## Calculated band gaps of crystals of two elements

VASP calculations with mBJ give the band gaps listed here for 10 crystals of two elements. All geometries come from an earlier relaxation with PBEsol. Unlike the other columns, mean atomic mass needs no calculation beyond the formula.

| crystal | band gap (eV) | mean atomic mass (u) |
|---|---|---|
| SiO2 (P4_12_12) | 8.5 | 20.0 |
| MgO (rock salt) | 6.7 | 20.2 |
| MgO (wurtzite) | 5.7 | 20.2 |
| Y2O3 (P-3m1) | 5.6 | 45.2 |
| Na2O (antifluorite) | 5.1 | 20.7 |
| Ta2O5 (Pmm2) | 3.4 | 63.1 |
| TeO3 (R-3c) | 2.5 | 43.9 |
| GaN (rock salt) | 2.3 | 41.9 |
| Si3Ge5 (Cm) | 1.1 | 55.9 |
| Te4Se5 (P1) | 0.3 | 100.6 |

Crystals with a higher mean atomic mass mostly have a smaller band gap. Compare Y2O3 and GaN: the mean atomic mass is higher for Y2O3 (45.2 u, against 41.9 u), but the band gap is larger (5.6 eV, against 2.3 eV). Of all crystals here, SiO2 has the largest band gap and Te4Se5 the smallest.